For each of 13 point defects in crystals that contain antimony, the workflow calculated the gap between filled and empty levels and maximum atomic spin moment with HSE06, using VASP 6.6.1. The results are collected in the following table. The structures used here were relaxed beforehand with PBE, a separate method from the one used for the properties.

```
crystal      crystal structure                                         defect  gap between filled and empty levels (eV)  max. spin moment of an atom (μB)
In5Sb4As                 I-4m2                                         20% Ti                                      0.10                             0.916
GaIn2Sb3                 I-4m2                     Cd-doped, cell of 30 atoms                                      0.00                             0.125
AlSb               zinc blende                   Sb vacancy, cell of 31 atoms                                      0.00                             0.046
GaInSb2                  P-4m2                     Ru-doped, cell of 32 atoms                                      0.00                             0.045
Al4Sb3P                  P-43m                     Si-doped, cell of 32 atoms                                      0.00                             0.092
Al2SbAs                     Cm     Sb vacancy (site 1 of 2), cell of 31 atoms                                      0.79                             0.130
ScAlSb2                    R3m                     Zr-doped, cell of 28 atoms                                      0.17                             0.279
GeSb2Te2Se2                  –               P-doped, sheet, cell of 28 atoms                                      0.36                             0.169
AlGaSbAs                  Pmm2                                         25% Fe                                      0.00                             3.301
RuSbAs                  Pmn2_1  25% Mn, −1% biaxial strain in the (010) plane                                      0.00                             3.463
Sb4Te3Se3                    –                                8.33% Bi, sheet                                      0.25                             0.107
ScSb3Te4Se2                  –              Ti-doped, sheet, cell of 20 atoms                                      1.17                             0.913
In4Sb3As                 P-43m              As interstitial, cell of 33 atoms                                      0.05                             0.215
```

Of the crystals in the table, RuSbAs with 25% Mn has the largest maximum atomic spin moment, at 3.463 μB, and Ru-doped GaInSb2 the smallest maximum atomic spin moment, at 0.045 μB. The values for gap between filled and empty levels and maximum atomic spin moment appear unrelated in this table. Averaged over the 5 crystals that contain arsenic, the maximum atomic spin moment is 1.605 μB. For the rest of the table the mean is 0.222 μB.